## Nitrogen-doped crystals compared by substitution energy, gap between filled and empty levels and change in volume per atom

This table gives the substitution energy, gap between filled and empty levels and change in volume per atom of 6 nitrogen-doped crystals. The figures were calculated, using r2SCAN+D4 within the unnamed code.

| crystal | crystal structure | defect | substitution energy (eV) | gap between filled and empty levels (eV) | change in volume (%) |
|---|---|---|---|---|---|
| MgO | rock salt | N-doped, cell of 32 atoms | 6.40 | 0.000 | 1.009 |
| Mg2SiO4 | P-3m1 | N-doped, cell of 42 atoms | 6.12 | 0.000 | 0.658 |
| MgZn3O4 | P3m1 | N-doped, cell of 32 atoms | 5.03 | 0.000 | 0.203 |
| ZnSe2O5 | Pbcn | N-doped, cell of 32 atoms | 4.04 | 0.614 | 0.203 |
| Al4SbAs2P | P-42m | N-doped, cell of 64 atoms | 0.37 | 0.774 | −1.972 |
| CaC2 | C2/m | N-doped, cell of 24 atoms | −1.33 | 0.000 | −1.455 |

The substitution energy and the change in volume per atom tend to rise together: a higher substitution energy mostly goes with a larger change in volume per atom. Compare N-doped Al4SbAs2P with N-doped CaC2. The substitution energy is 0.37 eV for N-doped Al4SbAs2P and −1.33 eV for N-doped CaC2, so N-doped Al4SbAs2P has the higher substitution energy, but its change in volume per atom is smaller: −1.972 % against −1.455 %. The 3 crystals that contain magnesium have a mean change in volume per atom of 0.623 %, the others a mean of −1.075 %. Of the crystals listed, N-doped MgO has the largest change in volume per atom (1.009 %) and N-doped Al4SbAs2P the smallest (−1.972 %).

All defects considered here are neutral. Their energies are given for atoms exchanged with the pure elements.